Computed minimum direct gap and ionisation energy of films with (001) faces

The following minimum direct gap and ionisation energy values were obtained from GPAW 26.7.0 calculations with HSE06@PBE. The set comprised 11 films with (001) faces. The geometries used were taken from prior relaxations with PBEsol.

| crystal | crystal structure | film | minimum direct gap (eV) | ionisation energy (eV) |
|---|---|---|---|---|
| NaCl(001) | rock salt | 14.0 Å | 6.38 | 7.72 |
| BaCl2(001) | Pnma | 18.7 Å | 6.40 | 7.53 |
| AlGaInN3(001) | P2_1 | 14.7 Å | 2.82 | 6.98 |
| CsCl(001) | rock salt | 13.8 Å | 5.96 | 6.79 |
| HfO2(001) | rutile | 11.2 Å | 5.14 | 6.71 |
| ZnO(001) | rock salt | 4.3 Å | 3.79 | 6.57 |
| LiI(001) | rock salt | 14.8 Å | 5.24 | 6.56 |
| Si(001) | diamond | 4.1 Å, H-capped | 3.36 | 6.13 |
| SrS(001) | rock salt | 14.9 Å | 3.50 | 5.26 |
| PbSe(001) | rock salt | 9.1 Å | 1.09 | 4.65 |
| C(001) | Ia-3 | 6.7 Å, H-capped | 3.38 | 4.19 |

- The minimum direct gap was largest for BaCl2(001) (6.40 eV) and smallest for PbSe(001) (1.09 eV).
- A larger minimum direct gap mostly went together with a higher ionisation energy.
- The trend did not hold for LiI(001) compared with AlGaInN3(001). Although LiI(001) had the larger minimum direct gap (5.24 eV versus 2.82 eV), its ionisation energy (6.56 eV) was lower than that of AlGaInN3(001) (6.98 eV).
- Similar minimum direct gap did not mean similar ionisation energy here: Si(001) and C(001) had 3.36 eV and 3.38 eV, but 6.13 eV and 4.19 eV.